For 16 crystals that contain rhodium, the table gives the volume per atom, longitudinal speed of sound and transverse speed of sound. These are calculated values, obtained with PET-OMAD-S in UPET 0.3.1.

| crystal | volume per atom (Å³) | longitudinal speed of sound (km/s) | transverse speed of sound (km/s) |
|---|---|---|---|
| Ag3RhSn4 (P2/m) | 21.398 | 3.488 | 1.52 |
| NbRhPb (half-Heusler) | 19.987 | 4.264 | 2.00 |
| LuRh2 (cubic Laves) | 16.756 | 4.525 | 2.29 |
| In2Cu3RhO6 (C2/m) | 12.935 | 5.378 | 2.36 |
| Sc3Rh2Ru (P-3m1) | 16.001 | 5.454 | 2.91 |
| Al3PtRh2 (Cmmm) | 13.509 | 5.587 | 2.97 |
| NbAl7Rh3W (P312) | 14.791 | 5.716 | 2.95 |
| AlRh (NiAs type) | 13.830 | 5.725 | 2.86 |
| Na2LiRh3O6 (C2/m) | 10.339 | 5.772 | 3.14 |
| Rh3Ir (Cu3Au type) | 13.626 | 6.051 | 3.58 |
| V3Rh12Sb (Im-3m) | 13.621 | 6.169 | 3.52 |
| BeRh (CsCl type) | 10.417 | 6.248 | 3.43 |
| AlRh (CsCl type) | 13.095 | 6.257 | 3.47 |
| Al3CoRh2 (P-3m1) | 12.539 | 6.414 | 3.52 |
| Al3RhRu2 (P-3m1) | 13.097 | 6.508 | 3.65 |
| Rh3Ru (Cu3Au type) | 13.436 | 6.517 | 3.85 |

The highest transverse speed of sound in the table belongs to Rh3Ru, at 3.85 km/s. At the other end, Ag3RhSn4 has the lowest transverse speed of sound, at 1.52 km/s. Crystals with a higher longitudinal speed of sound tend to have a higher transverse speed of sound as well, though the trend has exceptions. AlRh (CsCl type) runs against this trend. Its longitudinal speed of sound is higher than that of Rh3Ir (6.257 km/s against 6.051 km/s), yet its transverse speed of sound is lower (3.47 km/s against 3.58 km/s).

Not every crystal here has been made, and these calculations cannot tell which ones can be. Some exist only on paper.